# Computed mean nearest-neighbour distance, formation energy and minimum optical phonon frequency of crystals that contain bismuth

The following table gives the mean nearest-neighbour distance, formation energy and minimum optical phonon frequency of 6 crystals that contain bismuth. The values are results of PBEsol calculations carried out in the unnamed code. Unlike the other quantities, the mean atomic mass requires no calculation beyond the formula.

```
crystal    structure  mean nearest-neighbour distance (Å)  formation energy (eV/atom)  mean atomic mass (u)  min. optical phonon at Γ (cm⁻¹)
Ag2BiSbO4         C2                                2.046                     -0.7785                  76.3                             27.1
Na2BiSbO4         C2                                2.125                     -1.4600                  55.1                             70.6
GeBi2Te4       I-4m2                                3.002                     -0.0495                 143.0                            -73.7
K2BiSbO4          C2                                2.196                     -1.4792                  59.1                             61.6
Cs2BiSbO4         C2                                2.263                     -1.4555                  82.6                             39.9
Sn3Bi          I-42d                                3.049                     -0.0053                 141.3                             16.0
```

Sorting the table by minimum optical phonon frequency shows the mean atomic mass decreasing for the most part. A departure from this is found for Cs2BiSbO4 and Ag2BiSbO4. Although the minimum optical phonon frequency of Cs2BiSbO4 is higher (39.9 cm⁻¹ versus 27.1 cm⁻¹), its mean atomic mass is higher (82.6 u versus 76.3 u). Na2BiSbO4 shows the highest minimum optical phonon frequency in the table (70.6 cm⁻¹), GeBi2Te4 the lowest (-73.7 cm⁻¹). Any negative phonon frequency in the table is to be read as an imaginary frequency. It indicates that the structure is unstable in this form.